We have now calculated the maximum zone-centre phonon frequency without LO shift and density for 16 crystals of space group F-43m, using PET-OMAD-S in UPET, and the results are collected in the table. The mean atomic mass in the table follows from the formula alone, so no calculation was needed for it.

| crystal | max. phonon at Γ, no LO shift (cm⁻¹) | mean atomic mass (u) | density (g/cm³) |
|---|---|---|---|
| Li2HgSn | 278.93 | 83.30 | 7.3 |
| Be5Pt | 879.75 | 40.02 | 7.6 |
| Na2InPb | 148.99 | 92.00 | 5.6 |
| ZnTeO4 | 856.45 | 42.83 | 2.6 |
| TiSn5N8 | 736.82 | 53.82 | 7.0 |
| MgIn4CdSe8 | 235.75 | 87.70 | 5.6 |
| K2GaBO4 | 1012.14 | 27.84 | 3.4 |
| Si5PbN8 | 1017.27 | 32.83 | 5.8 |
| HfInIrRu | 196.53 | 146.65 | 14.9 |
| ZrSn5N8 | 774.58 | 56.92 | 7.1 |
| Au8S | 446.81 | 178.65 | 15.7 |
| AgPd2Sn | 178.45 | 109.86 | 11.1 |
| ZnPt2Sn | 162.59 | 143.56 | 14.8 |
| LiPtRhBi | 348.35 | 128.48 | 13.3 |
| LiMgAgSn | 297.91 | 64.46 | 5.9 |
| Li2CdPt | 359.70 | 80.34 | 8.6 |

None of the other crystals reaches the maximum zone-centre phonon frequency without LO shift of Si5PbN8, which is 1017.27 cm⁻¹, and none goes below that of Na2InPb, which is 148.99 cm⁻¹. As a rough rule here, the higher the mean atomic mass, the lower the maximum zone-centre phonon frequency without LO shift.

Au8S and Na2InPb go against this. The mean atomic mass of Au8S is higher (178.65 u versus 92.00 u), but its maximum zone-centre phonon frequency without LO shift, 446.81 cm⁻¹, is higher than the 148.99 cm⁻¹ of Na2InPb. A further exception is LiPtRhBi compared with MgIn4CdSe8. Although the mean atomic mass of LiPtRhBi is higher (128.48 u versus 87.70 u), its maximum zone-centre phonon frequency without LO shift is higher (348.35 cm⁻¹ versus 235.75 cm⁻¹). The mean maximum zone-centre phonon frequency without LO shift is 842.89 cm⁻¹ among the 3 crystals that contain nitrogen and 415.57 cm⁻¹ among those that don't.